The following values of minimum optical phonon frequency and bulk modulus were obtained by calculation for 9 crystals that contain indium. All calculations used PET-OMat-S as implemented in UPET.

| crystal | structure | min. optical phonon at Γ (cm⁻¹) | bulk modulus (GPa) |
|---|---|---|---|
| In2Te5 | I4/m | 47.6 | 15.1 |
| ThInTe | P4/nmm | 50.9 | 64.5 |
| InAlSb2 | P3m1 | 36.9 | 42.5 |
| Y2Sc2InN5 | Cm | 109.3 | 163.4 |
| Sc5InN6 | R32 | 143.7 | 154.7 |
| In3Ni2Cu | Cmmm | 58.4 | 92.5 |
| LuMgZn3In3 | P-4m2 | 47.5 | 49.2 |
| In5Sb2AsP2 | Cm | 39.4 | 45.7 |
| LiLu4InS8 | F-43m | 48.0 | 56.2 |

As a tendency, the crystals whose minimum optical phonon frequency is higher also show a higher bulk modulus. Compared with In5Sb2AsP2, In2Te5 has a higher minimum optical phonon frequency, 47.6 cm⁻¹ against 39.4 cm⁻¹. Its bulk modulus, however, is lower: 15.1 GPa against 45.7 GPa. Of all entries, Y2Sc2InN5 has the highest bulk modulus (163.4 GPa) and In2Te5 the lowest (15.1 GPa).